# Calculated volume per atom, maximum zone-centre phonon frequency without LO shift, bulk modulus and Debye temperature of crystals of space group P-3m1

Calculated values of volume per atom, maximum zone-centre phonon frequency without LO shift, bulk modulus and Debye temperature are reported here for 9 crystals of space group P-3m1. They were obtained with SevenNet 0.13.0 at the SevenNet-l3i5 level.

```json
[
  {"crystal": "WMoN2", "volume per atom (Å³)": 10.3, "max. phonon at Γ, no LO shift (cm⁻¹)": 442, "bulk modulus (GPa)": 320.9, "elastic Debye temperature (K)": 483},
  {"crystal": "LuGa2InO6", "volume per atom (Å³)": 12.1, "max. phonon at Γ, no LO shift (cm⁻¹)": 641, "bulk modulus (GPa)": 167.1, "elastic Debye temperature (K)": 462},
  {"crystal": "ZrTi2Pb3O9", "volume per atom (Å³)": 13.5, "max. phonon at Γ, no LO shift (cm⁻¹)": 801, "bulk modulus (GPa)": 111.7, "elastic Debye temperature (K)": 412},
  {"crystal": "Al2Mo4CN", "volume per atom (Å³)": 13.3, "max. phonon at Γ, no LO shift (cm⁻¹)": 568, "bulk modulus (GPa)": 178.0, "elastic Debye temperature (K)": 398},
  {"crystal": "NiRu5", "volume per atom (Å³)": 13.7, "max. phonon at Γ, no LO shift (cm⁻¹)": 251, "bulk modulus (GPa)": 264.1, "elastic Debye temperature (K)": 368},
  {"crystal": "MnCdS2", "volume per atom (Å³)": 19.4, "max. phonon at Γ, no LO shift (cm⁻¹)": 242, "bulk modulus (GPa)": 71.3, "elastic Debye temperature (K)": 192},
  {"crystal": "SrCa2Sb2", "volume per atom (Å³)": 36.5, "max. phonon at Γ, no LO shift (cm⁻¹)": 166, "bulk modulus (GPa)": 33.0, "elastic Debye temperature (K)": 176},
  {"crystal": "In3Te2S", "volume per atom (Å³)": 28.0, "max. phonon at Γ, no LO shift (cm⁻¹)": 119, "bulk modulus (GPa)": 43.4, "elastic Debye temperature (K)": 176},
  {"crystal": "LaAl2Pb2", "volume per atom (Å³)": 28.9, "max. phonon at Γ, no LO shift (cm⁻¹)": 264, "bulk modulus (GPa)": 47.4, "elastic Debye temperature (K)": 161}
]
```

ZrTi2Pb3O9 shows the highest maximum zone-centre phonon frequency without LO shift of all entries, 801 cm⁻¹. At the other end of the range lies In3Te2S, with 119 cm⁻¹. In most cases, a crystal whose volume per atom is larger has a maximum zone-centre phonon frequency without LO shift that is lower.

ZrTi2Pb3O9 and WMoN2 depart from this trend: ZrTi2Pb3O9 has the larger volume per atom (13.5 Å³ against 10.3 Å³), yet its maximum zone-centre phonon frequency without LO shift is higher (801 cm⁻¹ against 442 cm⁻¹). A comparison of LaAl2Pb2 with MnCdS2 gives a further counter-example. Despite its larger volume per atom (28.9 Å³, against 19.4 Å³ for MnCdS2), LaAl2Pb2 shows a maximum zone-centre phonon frequency without LO shift of 264 cm⁻¹, which is higher than the value of 242 cm⁻¹ obtained for MnCdS2. Although the volume per atom is nearly identical for ZrTi2Pb3O9 (13.5 Å³) and NiRu5 (13.7 Å³), their maximum zone-centre phonon frequencies without LO shift differ markedly, at 801 cm⁻¹ and 251 cm⁻¹.